The band gap, maximum atomic spin moment and density given below were computed for 9 crystals that contain sodium at the r2SCAN level, with VASP 6.6.1 used for all runs.

\begin{tabular}{lrrr}
\hline
crystal & band gap (eV) & max. spin moment of an atom (μB) & density (g/cm³) \\
\hline
NaTi2O4 (Pnma) & 0.00 & 0.472 & 4.1 \\
NaV2O5 (Cmcm) & 0.44 & 0.584 & 3.0 \\
NaVAgF6 (F-43m) & 0.00 & 1.019 & 3.3 \\
NaFe4Sb12 (Im-3) & 0.00 & 1.120 & 7.3 \\
NaLa2FeO6 (R-3) & 1.29 & 2.576 & 6.1 \\
Rb2NaCoF6 (Fm-3m) & 0.00 & 3.210 & 4.1 \\
NaFeBi2O6 (R3) & 0.54 & 4.070 & 7.3 \\
Na3MnAsCO7 (P2\_1/m) & 2.04 & 4.545 & 3.3 \\
Na6Mn2AsPC2O14 (Pm) & 2.43 & 4.556 & 3.2 \\
\hline
\end{tabular}

On the whole, maximum atomic spin moment increases along with band gap: where the band gap is larger, the maximum atomic spin moment is usually larger too. Exceptions exist, such as NaV2O5 compared with Rb2NaCoF6. The band gap of NaV2O5 (0.44 eV) is larger than that of Rb2NaCoF6 (0.00 eV), but its maximum atomic spin moment (0.584 μB) is smaller than 3.210 μB. Of all entries, Na6Mn2AsPC2O14 has the largest maximum atomic spin moment, at 4.556 μB, while NaTi2O4 has the smallest maximum atomic spin moment, at 0.472 μB.